Data on crystals of three elements: Young's modulus, effective electron mass and elastic constant C11

The following data cover 10 crystals of three elements. Their Young's modulus, effective electron mass and elastic constant C11 were calculated with optB88-vdW, using SIESTA 5.4.2.

| crystal | structure | Young's modulus (GPa) | electron mass (mₑ) | C11 (GPa) |
|---|---|---|---|---|
| In2SeS | R3m | 40 | 0.083 | 65.2 |
| Mg3Se2S | I-4m2 | 48 | 0.215 | 79.1 |
| Al3BiSb2 | I-4m2 | 67 | 0.040 | 86.3 |
| Al3Sb2As | I-4m2 | 80 | 0.101 | 103.6 |
| BaSrF4 | R-3m | 80 | 0.483 | 115.6 |
| YAlN2 | P3m1 | 109 | 0.304 | 192.3 |
| YAlO3 | cubic perovskite | 353 | 0.469 | 381.9 |
| B2PN | P-4m2 | 472 | 0.337 | 493.0 |
| WMoO4 | P-6m2 | 164 | 0.672 | 498.0 |
| ZnSiN2 | R-3m | 298 | 0.422 | 499.9 |

On the whole, a higher elastic constant C11 goes with a larger effective electron mass. B2PN is an exception: its elastic constant C11 is higher than that of BaSrF4 (493.0 GPa against 115.6 GPa), yet its effective electron mass is smaller (0.337 mₑ against 0.483 mₑ).

With elastic constants C11 of 493.0 GPa and 498.0 GPa, B2PN and WMoO4 are hardly distinguishable by elastic constant C11, yet the effective electron mass is 0.337 mₑ for the one and 0.672 mₑ for the other. Of the crystals listed, WMoO4 has the largest effective electron mass (0.672 mₑ) and Al3BiSb2 the smallest effective electron mass (0.040 mₑ).